# Calculated distance to the site's neighbours and density of states near the Fermi level of point defects in crystals that contain molybdenum

Calculated values of distance to the site's neighbours and density of states near the Fermi level are given for 21 point defects in crystals that contain molybdenum. All calculations were carried out in VASP at the PBE+D3(BJ) level.

```
crystal     crystal structure                      defect  mean distance to neighbours (Å)  DOS within 0.4 eV of the Fermi level (states/eV per atom)
TiMoS4                  P-6m2  Bi-doped, cell of 24 atoms                           3.0304                                                       0.30
NbW2MoS8                P-6m2                    3.12% Sb                           2.9288                                                       0.17
TaW2MoSe8                P3m1                      25% Bi                           2.9220                                                       0.28
NbMoSe4                 P-6m2  Sb-doped, cell of 24 atoms                           2.9204                                                       0.38
ZrMoS4                  P-6m2  Bi-doped, cell of 24 atoms                           2.8982                                                       0.37
ReMo3Se4S4                 Pm                      25% Br                           2.8549                                                       0.20
NbW2MoSe8                P3m1   I-doped, cell of 36 atoms                           2.7812                                                       0.28
ReMoSe2S2                C2/m                    12.5% Sb                           2.7654                                                       0.34
TiMoSe4                 P-6m2  Sc-doped, cell of 24 atoms                           2.6341                                                       0.56
TaMoSe3S                 P3m1  As-doped, cell of 24 atoms                           2.5681                                                       0.48
MoPI                   P6_3mc                    12.5% Se                           2.5482                                                       0.22
NbMoSe3S                 P3m1  As-doped, cell of 24 atoms                           2.5480                                                       0.43
TiMoTe2S2               P-6m2  As-doped, cell of 24 atoms                           2.5431                                                       0.64
ReMoTeS3                 P3m1                    8.33% Cl                           2.5370                                                       0.45
NbMoSe2S2               P-6m2  Cl-doped, cell of 24 atoms                           2.5268                                                       0.33
NbWMo2Se8                P3m1                      25% Al                           2.5074                                                       0.28
TaMoSe4                 P-3m1   P-doped, cell of 36 atoms                           2.4405                                                       0.37
ReMo3S8                  Pmm2  Ta-doped, cell of 24 atoms                           2.4343                                                       0.29
Mo2Sn2SeS7               P3m1                      25% Re                           2.4146                                                       0.25
VMo3S8                   Imm2   W-doped, cell of 24 atoms                           2.3881                                                       0.24
NbMoS4                  P-6m2  Cr-doped, cell of 24 atoms                           2.3443                                                       0.30
```

The highest density of states near the Fermi level in the table is found for As-doped TiMoTe2S2 (0.64 states/eV per atom), the lowest for NbW2MoS8 with 3.12% Sb (0.17 states/eV per atom). In this table, the distance to the site's neighbours does not follow the density of states near the Fermi level in any clear way. Of the crystals listed, 3 contain titanium. Their mean density of states near the Fermi level is 0.50 states/eV per atom, against 0.31 states/eV per atom for the remaining entries.